Calculated electron affinity, mean nearest-neighbour distance and surface energy of films that contain germanium

We look at the electron affinity, mean nearest-neighbour distance and surface energy of 7 films that contain germanium. The numbers are calculated, not measured. The method is r2SCAN, and the program is GPAW.

```
crystal       crystal structure    film  electron affinity (eV)  mean nearest-neighbour distance (Å)  surface energy (J/m²)
Mg2Ge(111)         antifluorite   7.4 Å                   2.410                                2.723                    0.7
GeSnSe2(110)             Cmc2_1   8.3 Å                   3.838                                2.603                    0.1
Ga2GeS(110)               I-42d  15.8 Å                   3.943                                2.410                    0.7
GeTe(11-20)                 R3m   8.4 Å                   4.086                                2.758                    0.3
GeSnTe2(010)                 Cm   6.4 Å                   4.184                                2.746                    0.3
Si2GeN4(010)             P2_1/m   7.4 Å                   4.687                                1.706                    2.7
Si2GeC(110)               I-42d   8.8 Å                   4.792                                1.998                    1.6
```

A larger mean nearest-neighbour distance usually means a lower surface energy in this table. The link is a tendency, not an exact one. One exception is GeTe(11-20) against GeSnSe2(110). GeTe(11-20) has the larger mean nearest-neighbour distance (2.758 Å against 2.603 Å). Yet its surface energy is higher: 0.3 J/m² against 0.1 J/m². Of all crystals in the table, Si2GeN4(010) has the highest surface energy, at 2.7 J/m². The lowest surface energy belongs to GeSnSe2(110), at 0.1 J/m².